# Crystals that contain bromine: computed band gap, effective hole mass and effective electron mass

Using GPAW with PBE, the band gap, effective hole mass and effective electron mass were calculated for 9 crystals that contain bromine, and the table below gives the values. Before these calculations, all structures were relaxed with PBEsol.

| crystal | structure | band gap (eV) | hole mass (mₑ) | electron mass (mₑ) |
|---|---|---|---|---|
| Au4Br3Cl | Imm2 | 1.929 | 0.770 | 0.630 |
| Cu4BrCl3 | P3m1 | 0.384 | 0.604 | 0.168 |
| CsNaPb2Br6 | P4/mmm | 1.517 | 0.147 | 0.213 |
| LaYBr3Cl3 | P-6 | 3.504 | 0.931 | 2.007 |
| ZrZnBr6 | R-3 | 1.764 | 0.668 | 0.908 |
| Ag5IBrCl3 | Imm2 | 0.714 | 0.652 | 0.222 |
| Bi3Se4Br | C2/m | 0.979 | 0.890 | 0.408 |
| Cs2Ge2Br3Cl3 | P4mm | 0.541 | 0.066 | 0.130 |
| CsSnIBrCl | Pmmm | 1.370 | 0.359 | 0.715 |

- On the whole, a larger effective electron mass goes with a larger band gap in this table.
- Against this trend, Bi3Se4Br has a larger effective electron mass than CsNaPb2Br6 (0.408 mₑ and 0.213 mₑ), but a band gap that is smaller, 0.979 eV as opposed to 1.517 eV.
- LaYBr3Cl3 has the largest band gap in the table, 3.504 eV, and Cu4BrCl3 the smallest band gap, 0.384 eV.